# Results for films with (010) faces: electron affinity, minimum direct gap and ionisation energy

What follows is a table of 8 films with (010) faces together with their electron affinity, minimum direct gap and ionisation energy, each value calculated with PBE0@PBE in GPAW 26.7.0. These calculations start from structures relaxed in a preceding step with PBEsol.

| crystal | crystal structure | film | electron affinity (eV) | minimum direct gap (eV) | ionisation energy (eV) |
|---|---|---|---|---|---|
| SiGeO4(010) | Pc | 7.1 Å | 4.05 | 5.73 | 9.8 |
| SnSiO4(010) | Cmmm | 6.4 Å | 5.17 | 4.14 | 9.3 |
| HfSnS4(010) | Pc | 6.3 Å | 4.83 | 2.33 | 7.1 |
| AlGa2AsP2(010) | Cm | 3.9 Å | 3.10 | 3.47 | 6.4 |
| GaInN2(010) | Pmc2_1 | 5.8 Å | 3.85 | 2.51 | 6.4 |
| LaYO3(010) | P2_1/m | 7.5 Å | 0.79 | 5.26 | 5.8 |
| InI(010) | Cmcm | 12.5 Å | 2.69 | 2.61 | 5.1 |
| ZrS2(010) | P2_1/c | 12.7 Å | 2.57 | 2.73 | 5.0 |

The two properties tend to move together: where the ionisation energy is higher, the electron affinity is usually larger too. A counterexample appears with SiGeO4(010) and SnSiO4(010): with 9.8 eV against 9.3 eV, SiGeO4(010) has the higher ionisation energy, and still its electron affinity is smaller, at 4.05 eV compared with 5.17 eV.